I ran PBE calculations in VASP 6.6.1 for 9 crystals of space group P-6m2 that contain aluminium. The table gives their volume per atom and density. Mean atomic mass needs no calculation here. The formula alone gives it.

\begin{tabular}{lrrr}
\hline
crystal & volume per atom (Å³) & density (g/cm³) & mean atomic mass (u) \\
\hline
AlP5 & 14.77 & 3.41 & 30.31 \\
Mn2Al2Cu & 15.54 & 4.86 & 45.48 \\
Al4GaRu2 & 16.16 & 5.57 & 54.26 \\
Ti3Al & 17.14 & 4.13 & 42.65 \\
Al2BAs2 & 17.35 & 4.11 & 42.92 \\
CaAl4O & 18.26 & 2.49 & 27.33 \\
Sc3AlP & 21.89 & 2.92 & 38.56 \\
Sc5Al & 23.52 & 2.96 & 41.96 \\
ScAl3F & 29.72 & 1.62 & 28.98 \\
\hline
\end{tabular}

For volume per atom, ScAl3F is at the top with 29.72 Å³. AlP5 is at the bottom with 14.77 Å³. Density and volume per atom mostly move in opposite directions. Where the density is higher, the volume per atom is usually smaller.

Al4GaRu2 and AlP5 go against this. Al4GaRu2 has the higher density, 5.57 g/cm³ against 3.41 g/cm³. Yet its volume per atom is larger, 16.16 Å³ against 14.77 Å³. Al4GaRu2 is the denser of the two, even though its volume per atom is larger than that of AlP5. The reason is the mass of its atoms. On average they weigh 54.26 u, against 30.31 u for AlP5. Density is mean atomic mass over volume per atom, so that difference decides it. The 3 crystals that contain scandium have a mean volume per atom of 25.04 Å³. The others average 16.54 Å³.